## Surface energy and mean nearest-neighbour distance of films that contain nickel

For 14 films that contain nickel I calculated the surface energy and mean nearest-neighbour distance with PET-OMat-S, using UPET 0.3.1. The results are in the table below.

```
crystal        crystal structure    film  surface energy (J/m²)  mean nearest-neighbour distance (Å)
NiTe2(10-10)           CdI2 type   6.6 Å                    0.3                               2.5261
AlNiPdBi(100)             Pmn2_1   6.3 Å                    0.9                               2.5064
Co3Ni2Pt(001)           I4_1/amd  10.5 Å                    2.5                               2.4937
GaNi3(111)            Cu3Au type   8.3 Å                    1.6                               2.4898
CoNiCu(100)                 C2/m   6.1 Å                    2.2                               2.4854
Fe3Ni2(110)               I4/mmm   3.5 Å                    2.5                               2.4507
Ni3Ir(11-20)                R-3m   7.8 Å                    2.4                               2.4355
Ni2Pd(11-20)               P-3m1   3.9 Å                    1.9                               2.4140
NiTeSe(11-20)               P3m1   3.7 Å                    0.4                               2.3654
NiPdSiGe(001)             P2_1/m  12.0 Å                    1.1                               2.3626
Co2NiSi6(100)               Immm   7.5 Å                    1.5                               2.3084
Ni2SeS(11-20)              P-6m2   7.1 Å                    0.2                               2.2593
CoNiB2(001)               P2_1/m  10.7 Å                    2.1                               1.9305
LaNiBN(001)               P4/nmm  22.1 Å                    0.7                               1.9029
```

I see no clear relation between surface energy and mean nearest-neighbour distance in this table. Of the entries, 4 contain cobalt. Their mean surface energy is 2.1 J/m², while the other crystals come to 1.2 J/m².